**Crystals of space group C222 that contain tellurium and their band gap and formation energy**

For 11 crystals of space group C222 that contain tellurium, the band gap and formation energy given below were obtained from PBEsol calculations carried out in GPAW 26.7.0. Of the quantities in the table, the mean atomic mass alone is fixed by the formula and is not a calculated result.

```
crystal,mean atomic mass (u),band gap (eV),formation energy (eV/atom)
Zn5TeSeS3,63.0,1.29,-0.681
Rb3Ga4TlTe4Se4,97.9,1.25,-0.693
Mn2TeSe,79.1,0.83,-0.099
MgZnHgTe3,112.2,0.76,-0.447
RbGa4Tl3Te4Se4,112.7,0.73,-0.509
Be2CdTe3,85.5,0.64,-0.166
Zn2CdTe3,104.3,0.27,-0.278
Sn2Te6C,112.8,0.00,0.506
Hg5TeSe2S2,135.3,0.00,-0.204
Fe2TeSe,79.6,0.00,0.146
Ge2Te6C,102.5,0.00,0.558
```

Formation energy and band gap are negatively correlated in this set: crystals whose formation energy is higher mostly have a smaller band gap. One exception concerns Mn2TeSe and Zn2CdTe3. The formation energy is higher for Mn2TeSe (-0.099 eV/atom) than for Zn2CdTe3 (-0.278 eV/atom), whereas the band gap is larger for Mn2TeSe (0.83 eV) than for Zn2CdTe3 (0.27 eV).